Listed here are 17 films with (010) faces together with their electron affinity, surface energy, ionisation energy and minimum direct gap, each obtained from a PBE calculation in SIESTA 5.4.2.

```
crystal          crystal structure    film  electron affinity (eV)  surface energy (J/m²)  ionisation energy (eV)  minimum direct gap (eV)
GeSnO4(010)                   Cmmm  10.0 Å                     6.4                    1.0                    7.11                     0.77
TaNbO5(010)                 P2_1/m   9.6 Å                     4.1                    0.8                    6.07                     1.97
MgZn2O3(010)                  Imm2  14.7 Å                     4.3                    1.1                    5.97                     1.72
Cd4Se3S(010)                    Cm   6.5 Å                     4.0                    0.3                    5.92                     1.96
LiAg3Br4(010)                 C2/m   8.2 Å                     3.7                    0.1                    5.86                     2.21
MgZn3O4(010)                    Cm   8.2 Å                     4.0                    1.2                    5.82                     1.84
Mg2ZnCdO4(010)                Amm2  16.0 Å                     4.5                    1.0                    5.49                     1.13
Ag2S(010)                     Cmcm  14.8 Å                     4.1                    0.2                    5.48                     1.37
MgZnCd2Te4(010)                 Cm   9.2 Å                     3.5                    0.3                    5.36                     1.87
Ta2O5(010)                    Cmmm  19.5 Å                     4.4                    0.7                    5.33                     1.87
Ga3AsP2(010)                  Imm2  11.8 Å                     3.9                    0.8                    4.97                     1.49
Ag2Te(010)                  P2_1/c   6.8 Å                     3.9                    0.3                    4.82                     0.88
GaIn4Sb5(010)                   Cm   4.6 Å                     3.6                    0.3                    4.70                     1.44
Ga3Sb2P(010)                  Imm2  12.7 Å                     4.1                    0.5                    4.40                     0.43
YAl3N4(010)                     Cm   8.2 Å                     2.2                    1.3                    4.17                     2.06
ScInN2(010)                   Pmmn   6.9 Å                     2.9                    1.0                    4.04                     1.56
Na2PtO2(010)                  Immm   4.6 Å                     1.9                    0.7                    2.29                     0.38
```

Taken as a whole, the table shows a tendency for the ionisation energy to be higher in crystals whose electron affinity is larger. Ga3Sb2P(010) goes against this trend. Its electron affinity is larger than that of LiAg3Br4(010), 4.1 eV against 3.7 eV. Yet its ionisation energy is lower, 4.40 eV against 5.86 eV. Likewise, Ta2O5(010) has a larger electron affinity than Cd4Se3S(010) (4.4 eV and 4.0 eV), and yet the ionisation energy of Ta2O5(010), 5.33 eV, is lower than that of Cd4Se3S(010), 5.92 eV. Among these crystals, GeSnO4(010) has the highest ionisation energy, at 7.11 eV, and Na2PtO2(010) the lowest, at 2.29 eV.